For 9 crystals of three elements, we calculated minimum direct gaps with HSE06@PBE in GPAW. The results are in the table. Before the calculations, the structures were relaxed with r2SCAN. The column with mean atomic mass needs no calculation. The formula fixes it.

| crystal | structure | minimum direct gap (eV) | mean atomic mass (u) |
|---|---|---|---|
| GaAl3N4 | P-4m2 | 4.6 | 25.84 |
| Cd5SeS4 | Cm | 1.7 | 76.93 |
| NaSnN | P6_3mc | 2.1 | 51.90 |
| YHO2 | Pmn2_1 | 6.7 | 30.48 |
| Pb2SO5 | C2/m | 4.5 | 65.81 |
| SiSn3O8 | Immm | 3.3 | 42.68 |
| Cs2PtBr6 | Fm-3m | 2.4 | 104.48 |
| Y2Mg3Bi4 | P-43m | 1.8 | 120.74 |
| LaSO | Cmce | 3.1 | 62.32 |

YHO2 has the largest minimum direct gap, at 6.7 eV. Cd5SeS4 has the smallest minimum direct gap, at 1.7 eV. A higher mean atomic mass tends to go with a smaller minimum direct gap. The trend fails for Pb2SO5 and NaSnN. Pb2SO5 has the higher mean atomic mass of the two, 65.81 u against 51.90 u. Still, its minimum direct gap is larger, at 4.5 eV against 2.1 eV. Of the crystals, 4 contain oxygen. Their mean minimum direct gap is 4.4 eV, against 2.5 eV for the others.